This table collects r2SCAN+SOC results for the minimum direct gap and effective electron mass of 9 crystals of four elements. I performed the calculations with the unnamed plane-wave code. The geometries come from an earlier relaxation with r2SCAN, not from the method used for the properties. Unlike the other columns, the mean atomic mass requires no calculation and is derived from the formula alone.

\begin{tabular}{lrrr}
\hline
crystal & minimum direct gap (eV) & mean atomic mass (u) & electron mass (mₑ) \\
\hline
YSc2AlN4 (I4/mmm) & 0.747 & 32.73 & 0.298 \\
YSc2AlN4 (R3m) & 1.735 & 32.73 & 0.295 \\
YSc2GaN4 (I4/mmm) & 0.880 & 38.07 & 0.341 \\
YAlGa2N4 (R3m) & 1.806 & 38.92 & 0.385 \\
YSc2InN4 (I4/mmm) & 1.043 & 43.71 & 0.360 \\
ScAlIn2N4 (Cm) & 1.730 & 44.70 & 0.224 \\
CuSiAsS (R3m) & 0.615 & 49.65 & 0.254 \\
Lu2YAlN4 (R3m) & 1.472 & 65.23 & 0.245 \\
Cs3K2AgSb2 (R-3m) & 1.703 & 103.54 & 0.213 \\
\hline
\end{tabular}

I find the largest minimum direct gap for YAlGa2N4 and the smallest for CuSiAsS, at 1.806 eV and 0.615 eV respectively. I find no clear relation between the mean atomic mass and the minimum direct gap in this set. The series YSc2AlN4 (I4/mmm) 0.747 eV, YSc2GaN4 0.880 eV, YSc2InN4 1.043 eV shows a steady rise in minimum direct gap from one member to the next. The mean minimum direct gap is 1.498 eV for the 5 crystals that contain aluminium and 1.060 eV for those that do not.